## Computed maximum gap near the Fermi level, change in volume per atom and distance to the site's neighbours across point defects in crystals that contain sulfur

The table below lists the maximum gap near the Fermi level, change in volume per atom and distance to the site's neighbours of 8 point defects in crystals that contain sulfur, all calculated with PBEsol in VASP.

| crystal | crystal structure | defect | max. gap near the Fermi level (eV) | change in volume (%) | mean distance to neighbours (Å) |
|---|---|---|---|---|---|
| BaCa2S3 | P-3m1 | Br-doped, cell of 24 atoms | 1.9 | 0.464 | 3.0147 |
| KCSN | Pbcm | 25% Ca | 3.0 | -7.758 | 2.4915 |
| Ag3SBr | R3 | 14.3% Se | 0.5 | -0.769 | 2.7581 |
| MgZn3S4 | Pm | Cl-doped, cell of 32 atoms | 2.2 | 2.329 | 2.5722 |
| Pb2SeS | C2/m | 6.25% Al | 0.5 | -1.846 | 2.5858 |
| MgHgS2 | R3m | 25% N, +1.5% biaxial strain in the (0001) plane | 0.4 | -7.423 | 2.4093 |
| Cd2HgS3 | I-4m2 | Au-doped, cell of 30 atoms | 0.3 | -1.100 | 2.4487 |
| Zn5TeSe2S2 | I-4m2 | 20% Al | 0.9 | 2.090 | 2.3491 |

Knowing the change in volume per atom of a crystal here says little about its maximum gap near the Fermi level.